Computed values for crystals that contain bromine: band gap, maximum zone-centre phonon frequency without LO shift and density

The table below lists the band gap, maximum zone-centre phonon frequency without LO shift and density of 8 crystals that contain bromine, all calculated with r2SCAN in VASP.

```
crystal	band gap (eV)	max. phonon at Γ, no LO shift (cm⁻¹)	density (g/cm³)
KBr (CsCl type)	4.774	93.3	3.146
CsKBr2 (P-3m1)	4.863	126.3	3.279
SrBr2 (rutile)	5.107	145.9	3.480
CsBr (rock salt)	4.887	74.6	3.603
SnBr2 (rutile)	1.796	146.2	4.217
PbBrCl (Cmmm)	3.068	220.3	4.963
Cu4Br3Cl (Pm-3m)	0.420	155.5	5.935
InBi2BrO4 (P4/mmm)	1.931	552.6	8.291
```

The largest band gap in the table belongs to SrBr2 (5.107 eV), the smallest to Cu4Br3Cl (0.420 eV). The density tends to run against the band gap. Crystals whose band gap is larger mostly show a lower density, though not in every case. Exceptions exist, and SrBr2 and KBr provide one. Although SrBr2 has the larger band gap of the two, 5.107 eV against 4.774 eV, its density of 3.480 g/cm³ is higher than that of KBr, 3.146 g/cm³.